We calculated the mean nearest-neighbour distance and effective electron mass of 7 crystals of space group P-42m that contain selenium with PBEsol, using VASP 6.6.1, and the results are given below.

| crystal | mean nearest-neighbour distance (Å) | electron mass (mₑ) |
|---|---|---|
| Cd4Te2SeS | 2.6339 | 0.05 |
| Cd4TeSe2S | 2.6062 | 0.05 |
| ZnIn2Se4 | 2.5044 | 0.11 |
| In2CdSe4 | 2.6128 | 0.11 |
| Zn4TeSeS2 | 2.3959 | 0.13 |
| Mg4Te2SeS | 2.5732 | 0.22 |
| Ga3InTl4Se8 | 2.6570 | 0.36 |

No clear relation between effective electron mass and mean nearest-neighbour distance showed up in this table. Ga3InTl4Se8 had the largest mean nearest-neighbour distance, 2.6570 Å, and Zn4TeSeS2 the smallest, 2.3959 Å. Calculations of this kind do not tell whether every crystal here can be made. Some of them exist only on paper.